Computed Poisson's ratio and maximum atomic spin moment for a set of crystals that contain molybdenum

Here we compare 9 crystals that contain molybdenum in terms of their Poisson's ratio and maximum atomic spin moment. The values were computed with PBE, using the unnamed code. Not every crystal considered here need be one that can be made. Some exist only on paper, and calculations of this kind cannot settle the question.

\begin{tabular}{lrr}
\hline
crystal & Poisson's ratio & max. spin moment of an atom (μB) \\
\hline
MoO2 (P4\_2/mnm) & 0.32 & 1.15 \\
Cs2NaMoF6 (Fm-3m) & 0.29 & 1.71 \\
TiCo2Mo (Heusler) & 0.34 & 1.44 \\
Cs2TlMoF6 (Fm-3m) & 0.35 & 1.69 \\
FeMo (CsCl type) & 0.36 & 1.96 \\
Li2CuWMoO8 (P1) & 0.24 & 0.59 \\
K2IrMoO6 (P4/mmm) & 0.26 & 0.30 \\
Li2CuMo2O8 (P-1) & 0.22 & 0.58 \\
MoTe2 (Pa-3) & 0.29 & 1.67 \\
\hline
\end{tabular}

Of the crystals in the table, FeMo has the highest Poisson's ratio, at 0.36, and Li2CuMo2O8 the lowest, at 0.22. There is a general tendency for the Poisson's ratio to be higher where the maximum atomic spin moment is larger.

A counterexample is provided by Cs2NaMoF6 and TiCo2Mo. With a maximum atomic spin moment of 1.71 μB, Cs2NaMoF6 lies above TiCo2Mo at 1.44 μB, but its Poisson's ratio, at 0.29, is lower than the 0.34 found for TiCo2Mo. Although Cs2NaMoF6 and Cs2TlMoF6 share nearly the same maximum atomic spin moment (1.71 μB versus 1.69 μB), they differ clearly in Poisson's ratio, at 0.29 and 0.35.